Calculated formation energy, density, density of states near the Fermi level and volume per atom of crystals of space group P-3m1 that contain silicon

This table covers 14 crystals of space group P-3m1 that contain silicon. The columns give formation energy, density, density of states near the Fermi level and volume per atom, calculated with PBE in VASP.

```
crystal     formation energy (eV/atom)  density (g/cm³)  DOS within 0.2 eV of the Fermi level (states/eV per atom)  volume per atom (Å³)
Ni3PtSi2                        -0.508             9.92                                                        0.6                11.920
HfTaIn2Si2                       0.219             9.57                                                        0.5                18.660
HfNbIn2Si2                       0.130             8.27                                                        0.4                18.645
Ni3PdSi2                        -0.498             7.88                                                        0.6                11.902
Nb2SiN3                         -0.702             7.22                                                        0.4                 9.816
Co2PtSi6                        -0.458             6.38                                                        0.3                13.928
Mg2ZrHfSi2                      -0.226             5.75                                                        0.7                18.027
AlCo2Si2                        -0.537             5.40                                                        0.3                12.372
Co2PdSi6                        -0.384             5.22                                                        0.3                13.890
Ni2RuSi6                        -0.345             5.11                                                        0.3                13.982
Co2NiSi6                        -0.457             4.92                                                        0.2                12.929
CoNi2Si6                        -0.416             4.85                                                        0.2                13.107
ZrCo2Si6                        -0.463             4.73                                                        0.3                14.731
Si2C                             1.039             2.45                                                        0.2                15.410
```

- The volume per atom is largest for HfTaIn2Si2 (18.660 Å³) and smallest for Nb2SiN3 (9.816 Å³).
- Crystals with a higher formation energy mostly have a larger volume per atom as well.
- Co2PdSi6 and ZrCo2Si6 break the trend. The formation energy is higher for Co2PdSi6 (-0.384 eV/atom) than for ZrCo2Si6 (-0.463 eV/atom). The volume per atom is smaller for Co2PdSi6 (13.890 Å³) than for ZrCo2Si6 (14.731 Å³).
- The series Co2NiSi6 12.929 Å³, Co2PdSi6 13.890 Å³, Co2PtSi6 13.928 Å³ replaces one element by the next one down its group. The volume per atom increases at each step.

Compared with measurement, PBE usually overestimates volumes slightly. Densities are underestimated slightly as a result. The calculations say nothing about whether each crystal can be made. Some of them exist only on paper.